**Crystals that contain phosphorus and their elastic constant C11, bulk modulus and heat capacity at 300 K**

For 9 crystals that contain phosphorus, the elastic constant C11, bulk modulus and heat capacity at 300 K were calculated with PET-OMAD-S using UPET and are given below.

```json
[
  {"crystal": "Li3P", "structure": "P6_3/mmc", "C11 (GPa)": 98.85, "bulk modulus (GPa)": 39.8, "isobaric heat capacity at 300 K (J/(K·mol of atoms))": 21.05},
  {"crystal": "In4SbP3", "structure": "I-42m", "C11 (GPa)": 81.08, "bulk modulus (GPa)": 57.1, "isobaric heat capacity at 300 K (J/(K·mol of atoms))": 23.22},
  {"crystal": "GaIn3P4", "structure": "P-4m2", "C11 (GPa)": 118.99, "bulk modulus (GPa)": 68.6, "isobaric heat capacity at 300 K (J/(K·mol of atoms))": 22.56},
  {"crystal": "TaP", "structure": "I4_1md", "C11 (GPa)": 337.79, "bulk modulus (GPa)": 202.0, "isobaric heat capacity at 300 K (J/(K·mol of atoms))": 21.84},
  {"crystal": "SrRu2P2", "structure": "I4/mmm", "C11 (GPa)": 239.06, "bulk modulus (GPa)": 87.7, "isobaric heat capacity at 300 K (J/(K·mol of atoms))": 22.43},
  {"crystal": "Ga2AsP", "structure": "I-42d", "C11 (GPa)": 107.58, "bulk modulus (GPa)": 71.0, "isobaric heat capacity at 300 K (J/(K·mol of atoms))": 22.68},
  {"crystal": "Ga2SbP", "structure": "P-4m2", "C11 (GPa)": 115.75, "bulk modulus (GPa)": 61.1, "isobaric heat capacity at 300 K (J/(K·mol of atoms))": 23.10},
  {"crystal": "Al3GaAs3P", "structure": "R3m", "C11 (GPa)": 126.93, "bulk modulus (GPa)": 69.4, "isobaric heat capacity at 300 K (J/(K·mol of atoms))": 22.16},
  {"crystal": "Ga2PN", "structure": "P3m1", "C11 (GPa)": 174.88, "bulk modulus (GPa)": 108.5, "isobaric heat capacity at 300 K (J/(K·mol of atoms))": 20.70}
]
```

A higher elastic constant C11 is in general accompanied by a higher bulk modulus. The tendency is not followed by GaIn3P4 and Ga2AsP. Although the elastic constant C11 of GaIn3P4 is higher (118.99 GPa against 107.58 GPa), its bulk modulus is lower than that of Ga2AsP (68.6 GPa against 71.0 GPa). With 202.0 GPa, the bulk modulus of TaP is the highest in the table. That of Li3P, 39.8 GPa, is the lowest.